Table of change in volume per atom and distance to the site's neighbours for point defects in crystals that contain sulfur

I have now computed change in volume per atom and distance to the site's neighbours for 14 point defects in crystals that contain sulfur with PBE+D3(BJ), running the unnamed code, and the results are collected in the following table.

```
crystal	crystal structure	defect	change in volume (%)	mean distance to neighbours (Å)
ZrSn2SeS5	P3m1	20% As	0.84	2.82
Hf2Se3S	P3m1	Br-doped, cell of 24 atoms	0.89	2.79
Ti2Se3S	P3m1	Te-doped, cell of 24 atoms	1.64	2.75
Mo4Se3S5	P3m1	Sb-doped, cell of 36 atoms	0.95	2.74
Cu2TeS	P4mm	6.25% Sb	1.05	2.67
Nb2WMoS8	Pmm2	Sb-doped, cell of 48 atoms	1.12	2.57
HfSnS4	P-3m1	25% Al	-2.88	2.45
W4SeS7	P3m1	Nb-doped, cell of 48 atoms	0.13	2.44
NbWSeS3	P3m1	V-doped, cell of 24 atoms	-1.18	2.44
Nb2W2Se3S5	P3m1	25% V	-0.30	2.43
NbMo3S8	P-6m2	12.5% P	-0.78	2.42
WMo3S8	Pmm2	P-doped, cell of 24 atoms	-1.08	2.42
VMo3S8	Pmm2	Re-doped, cell of 24 atoms	-1.93	2.39
ZrSeS	C2/m	8.33% N	-1.32	2.05
```

Among these results, ZrSeS with 8.33% N has the smallest distance to the site's neighbours (2.05 Å) and ZrSn2SeS5 with 20% As the largest distance to the site's neighbours (2.82 Å). Broadly, a crystal with a larger change in volume per atom also has a larger distance to the site's neighbours in these results. I note an exception in NbMo3S8 with 12.5% P compared with HfSnS4 with 25% Al: its change in volume per atom is larger (-0.78 % versus -2.88 %), while its distance to the site's neighbours is smaller (2.42 Å versus 2.45 Å).